This table gives the density of states near the Fermi level and surface energy of 6 films with (001) faces that contain carbon. The values come from PBEsol calculations run in FLEUR.

```
crystal	crystal structure	film	DOS within 0.2 eV of the Fermi level (states/eV per atom)	surface energy (J/m²)
ZrC(001)	rock salt	18.7 Å	0.12	1.806
TiC(001)	rock salt	12.9 Å	0.14	1.893
HfC(001)	rock salt	11.6 Å	0.15	1.964
TaNb2C3(001)	I4/mmm	20.0 Å	0.32	1.719
TiTa2C3(001)	I4/mmm	13.2 Å	0.32	1.591
NbC(001)	rock salt	17.8 Å	0.38	1.665
```

Among these crystals, the density of states near the Fermi level is highest for NbC(001) (0.38 states/eV per atom). It is lowest for ZrC(001) (0.12 states/eV per atom). A higher surface energy tends to go with a lower density of states near the Fermi level. The rule does not hold for every pair. Against the trend, the density of states near the Fermi level of HfC(001) is higher than that of ZrC(001), at 0.15 states/eV per atom against 0.12 states/eV per atom. This holds although the surface energy of HfC(001) is higher, at 1.964 J/m² against 1.806 J/m².